This table gathers calculated values of substitution energy and distance to the site's neighbours for 13 point defects in crystals that contain germanium. The calculations used LDA and were run in CP2K.

| crystal | crystal structure | defect | substitution energy (eV) | mean distance to neighbours (Å) |
|---|---|---|---|---|
| GeO2 | Pbcn | N-doped, cell of 24 atoms | 4.12 | 1.89 |
| SiGeO4 | Cmmm | Sb-doped, cell of 24 atoms | 7.48 | 2.04 |
| Ge3N4 | Fd-3m | S-doped, cell of 28 atoms | 2.99 | 2.29 |
| SiGe | zinc blende | P-doped, cell of 32 atoms | 0.45 | 2.38 |
| Si4Ge3 | Imm2 | As-doped, cell of 28 atoms | 0.50 | 2.42 |
| Si7Ge | P2_1/m | Sb-doped, cell of 32 atoms | 0.93 | 2.54 |
| Si3Ge7 | R3m | Sb-doped, cell of 30 atoms | 1.01 | 2.60 |
| Si2Ge3Sn5 | R3m | In-doped, cell of 30 atoms | 0.27 | 2.70 |
| Sc2Ge3Te3Se3 | C2/m | As-doped, cell of 33 atoms | 0.69 | 2.71 |
| Ge2Sn3 | R-3m | Bi-doped, cell of 30 atoms | 0.18 | 2.85 |
| Ge2As2Te5 | P-3m1 | Ga-doped, cell of 36 atoms | -0.35 | 2.91 |
| GeSb2Te4 | R3m | In-doped, cell of 28 atoms | -0.43 | 2.92 |
| GeBi4Te7 | P-3m1 | Cl-doped, cell of 36 atoms | -0.42 | 2.98 |

Crystals with a higher substitution energy tend to have a smaller distance to the site's neighbours. Compare Sb-doped Si3Ge7 and P-doped SiGe: the substitution energy is higher for Sb-doped Si3Ge7 (1.01 eV against 0.45 eV), while the distance to the site's neighbours of Sb-doped Si3Ge7 is larger (2.60 Å against 2.38 Å).

The 4 crystals that contain tellurium have a mean distance to the site's neighbours of 2.88 Å, compared with 2.41 Å for the rest. In this set, the distance to the site's neighbours spans 1.89 Å (N-doped GeO2) to 2.98 Å (Cl-doped GeBi4Te7).

The defects carry no charge, and their energies are taken relative to the pure elements as the source and sink of atoms.